### Mean nearest-neighbour distance and surface energy across a set of films with (111) faces

The table lists mean nearest-neighbour distance and surface energy for 9 films with (111) faces. All values were calculated with EAM in LAMMPS.

```
crystal	crystal structure	film	mean nearest-neighbour distance (Å)	surface energy (J/m²)
NiCu3(111)	Cu3Au type	6.1 Å	2.52	1.5
Pd(111)	fcc	6.8 Å	2.70	1.2
MgAg3(111)	Cu3Au type	4.8 Å	2.81	0.7
Ru(111)	fcc	17.6 Å	2.71	2.7
FeCo3(111)	Cu3Au type	4.0 Å	2.47	1.8
Ti3Ag(111)	Cu3Au type	7.1 Å	2.89	1.2
Au(111)	fcc	9.5 Å	2.78	1.2
Au3Pt(111)	Cu3Au type	7.0 Å	2.80	0.6
AuPt3(111)	Cu3Au type	4.6 Å	2.65	1.7
```

The surface energy ranges from 0.6 J/m² for Au3Pt(111) to 2.7 J/m² for Ru(111). In this table, a larger mean nearest-neighbour distance tends to go with a lower surface energy. The tendency has exceptions. Ru(111) and NiCu3(111) are an example of an exception. Although the mean nearest-neighbour distance of Ru(111) is larger, at 2.71 Å against 2.52 Å, its surface energy is higher, at 2.7 J/m² against 1.5 J/m². For Pd(111) the mean nearest-neighbour distance is 2.70 Å, and for Ru(111) it is 2.71 Å. These are close. The surface energy is 1.2 J/m² and 2.7 J/m², which is a clear difference.